Table of densities across crystals of space group P6/mmm

This memo covers 11 crystals of space group P6/mmm. Their densities come from PBE calculations run in the unnamed plane-wave code and are given in the table that follows. The mean atomic mass follows from the formula, so it does not depend on the method used.

| crystal | density (g/cm³) | mean atomic mass (u) |
|---|---|---|
| TiWSi3 | 5.128 | 63.19 |
| PtSi4Ge | 6.477 | 63.34 |
| Si6C | 2.598 | 25.79 |
| AlCu2 | 6.560 | 51.36 |
| SnH2 | 3.138 | 40.24 |
| Os2SbI5 | 7.082 | 142.09 |
| Al2C | 2.530 | 21.99 |
| ScS4 | 2.701 | 34.64 |
| KI2 | 3.531 | 97.63 |
| NaH | 1.070 | 12.00 |
| ZnBe2O3 | 2.319 | 21.90 |

The density spans a range from 1.070 g/cm³ for NaH up to 7.082 g/cm³ for Os2SbI5. Sorting by density and by mean atomic mass gives broadly similar orders, since crystals with a higher density tend to have a higher mean atomic mass. AlCu2 and KI2 go against this tendency. The density of AlCu2 (6.560 g/cm³) is higher than that of KI2 (3.531 g/cm³), yet its mean atomic mass (51.36 u) is lower than the mean atomic mass of KI2 (97.63 u). KI2 is the less dense of the two even though its atoms are heavier. The reason is that they take up more room: the volume per atom is 45.92 Å³ for KI2 against 13.00 Å³ for AlCu2. Density is mean atomic mass divided by volume per atom, so the extra volume more than cancels the extra mass. Expect PBE volumes to be a little too large and the corresponding densities a little too small.